**Crystals that contain tellurium: formation energy and density**

This table holds calculated formation energy and density for 9 crystals that contain tellurium. The method was LDA, and the program was CP2K.

```
crystal      structure  formation energy (eV/atom)  density (g/cm³)
Mo2TeSe2S           Pm                     -0.6450             6.97
AlSb2AsTe5        P3m1                     -0.0901             6.43
Al3GaTeSeS2         P1                     -0.6401             3.51
GeTe              Ibam                      0.0979             4.90
YSbTeSe            R3m                     -0.6796             6.18
Mo2TeSe3         P-6m2                     -0.5375             7.38
Mg3Te2Se          C2/m                     -0.9127             4.70
Sb8Te9            R-3m                     -0.1055             6.64
GeSnTe2             Pm                     -0.1356             6.46
```

In these data, formation energy does not follow density in any clear way.